# Calculated effective hole mass, effective electron mass and formation energy of crystals that contain indium

The table below lists the effective hole mass, effective electron mass and formation energy of 8 crystals that contain indium, as calculated with PBEsol in Quantum ESPRESSO. Unlike the other columns, the mean atomic mass is determined by the formula alone and was not calculated.

```
crystal      structure  mean atomic mass (u)  hole mass (mₑ)  electron mass (mₑ)  formation energy (eV/atom)
AlIn4SbAsP3         P1                    78            0.11               0.046                       −0.22
ScIn3N4           P3m1                    56            0.30               0.107                       −0.47
ZnIn2Se4           I-4                    87            0.22               0.097                       −0.56
Al2GaInS6        P-3m1                    43            0.31               0.440                       −0.74
YAl3In2N6           Cm                    40            1.35               0.209                       −0.94
Sc5In3N8          P3m1                    43            0.26               0.195                       −1.18
Y5InN6            C2/m                    54            0.50               0.248                       −1.54
Ba3In2O5F2      I4/mmm                    63            0.77               0.327                       −2.57
```

At the upper end of the range of effective electron masses stands Al2GaInS6 with 0.440 mₑ, and at the lower end AlIn4SbAsP3 with 0.046 mₑ. A larger effective hole mass is usually accompanied by a larger effective electron mass in this table. An exception is YAl3In2N6 compared with Al2GaInS6. Its effective hole mass is larger: 1.35 mₑ versus 0.31 mₑ. Its effective electron mass is smaller: 0.209 mₑ versus 0.440 mₑ.